VASP was used to calculate the density, minimum optical phonon frequency and bulk modulus of 7 crystals that contain titanium with r2SCAN, and the results were entered in the table.

\begin{tabular}{lrrrr}
\hline
crystal & structure & density (g/cm³) & min. optical phonon at Γ (cm⁻¹) & bulk modulus (GPa) \\
\hline
PbTiO3 & P4mm & 7.82 & 96.58 & 70.4 \\
Ti3AlC & Pm-3m & 4.18 & 219.96 & 161.8 \\
Ba2ZrTiO6 & Fm-3m & 6.15 & 120.43 & 171.8 \\
Ba2HfTiO6 & Fm-3m & 7.31 & 124.41 & 177.8 \\
Ba2TiNbO6 & Fm-3m & 6.28 & 127.29 & 179.0 \\
TiAlPt2 & P4/mmm & 13.05 & 81.80 & 207.9 \\
TiO2 & Pbcn & 4.31 & 154.65 & 231.1 \\
\hline
\end{tabular}

The crystals with the higher minimum optical phonon frequency generally had the lower density. An exception was Ba2HfTiO6: its minimum optical phonon frequency of 124.41 cm⁻¹ was higher than the 120.43 cm⁻¹ of Ba2ZrTiO6, yet its density, 7.31 g/cm³, was higher than that of Ba2ZrTiO6, 6.15 g/cm³. Of the crystals listed, Ti3AlC had the highest minimum optical phonon frequency, 219.96 cm⁻¹, and TiAlPt2 had the lowest minimum optical phonon frequency, 81.80 cm⁻¹.